This table summarises the layer spacing and mean nearest-neighbour distance of 10 sheets that contain tungsten. Each value comes from a CHGNet 0.3.0+D3(BJ) calculation run in the chgnet package.

```
crystal                        form  layer spacing (Å)  mean nearest-neighbour distance (Å)
WMoS4                      2 layers              6.113                               2.4064
WMo2S6                     2 layers              6.077                               2.4056
WTeSe    parallel, Te over a hollow              6.711                               2.6164
ZnWO4                      2 layers              6.101                               1.8814
W2TeS3                     2 layers              6.459                               2.4530
W2SeS3                     2 layers              6.300                               2.4292
WMoSe4                     2 layers              6.411                               2.5334
WSeS                       3 layers              6.208                               2.4550
WSe2                       3 layers              6.444                               2.5400
W2Se3S                     2 layers              6.352                               2.4745
```

In terms of mean nearest-neighbour distance, the extremes are WTeSe (2.6164 Å) and ZnWO4 (1.8814 Å). There is a broad tendency for a larger mean nearest-neighbour distance to go with a larger layer spacing. WMoSe4 and W2TeS3 go against this tendency. WMoSe4 has the larger mean nearest-neighbour distance (2.5334 Å against 2.4530 Å), yet its layer spacing is smaller (6.411 Å against 6.459 Å).